Here we collect the minimum direct gaps of 12 crystals of three elements. The values come from calculations with M05, run in VASP. A separate relaxation with r2SCAN gave the crystal structures used here. The formula alone gives the mean atomic mass. No calculation is needed for it.

| crystal | structure | mean atomic mass (u) | minimum direct gap (eV) |
|---|---|---|---|
| SrWO4 | I4_1/a | 55.91 | 7.17 |
| HfGeO3 | R3m | 59.82 | 5.86 |
| MgIn2O4 | spinel | 45.42 | 4.61 |
| CaIn2O4 | spinel | 47.67 | 4.57 |
| In2CdO4 | spinel | 58.01 | 3.68 |
| B2CS | I-42d | 16.42 | 3.05 |
| GaAlAs2 | R3m | 61.64 | 2.45 |
| B2SeC | I-42d | 28.15 | 2.38 |
| MgGeP2 | P-4m2 | 39.72 | 1.86 |
| ZnGeP2 | P-4m2 | 49.99 | 1.83 |
| GaAlSb2 | R3m | 85.06 | 1.53 |
| B2TeC | I-42d | 40.31 | 1.46 |

There is no clear trend between the mean atomic mass and the minimum direct gap among these crystals. In this table, the minimum direct gap of SrWO4 is the largest, at 7.17 eV. That of B2TeC is the smallest, at 1.46 eV. The mean minimum direct gap is 5.18 eV for the 5 crystals that contain oxygen. It is 2.08 eV for the remaining ones.